The 9 crystals that contain chromium below are listed with their transverse speed of sound, elastic constant C33, density of states near the Fermi level and elastic constant C11, computed by PBEsol in VASP 6.6.1.

| crystal | structure | transverse speed of sound (km/s) | C33 (GPa) | DOS within 0.2 eV of the Fermi level (states/eV per atom) | C11 (GPa) |
|---|---|---|---|---|---|
| CrB3 | R-3m | 6.266 | 277.7 | 0.204 | 575.5 |
| Cr2B | I4/mcm | 5.356 | 528.0 | 0.866 | 553.8 |
| NbCrC | P3m1 | 4.120 | 434.0 | 0.473 | 465.7 |
| HfCrC2 | P4/mmm | 4.064 | 512.7 | 0.567 | 475.2 |
| Cr2Ga | I4/mmm | 3.663 | 302.6 | 0.875 | 357.2 |
| CrAlMo | I4mm | 3.658 | 280.9 | 0.887 | 331.6 |
| V2CrFe | P4/mmm | 3.600 | 463.1 | 0.637 | 456.8 |
| Cr2In | I4/mmm | 3.224 | 221.8 | 0.912 | 313.3 |
| Cr2Tl | I4/mmm | 2.469 | 182.1 | 0.928 | 293.1 |

A higher elastic constant C11 mostly goes with a higher transverse speed of sound in these crystals. Counter to this, HfCrC2 combines a higher elastic constant C11 than NbCrC (475.2 GPa against 465.7 GPa) with a lower transverse speed of sound (4.064 km/s against 4.120 km/s).

Down the group, the elastic constant C11 decreases at each step: Cr2Ga 357.2 GPa, Cr2In 313.3 GPa, Cr2Tl 293.1 GPa. No crystal in the table exceeds CrB3 in elastic constant C11 (575.5 GPa), and none falls below Cr2Tl (293.1 GPa).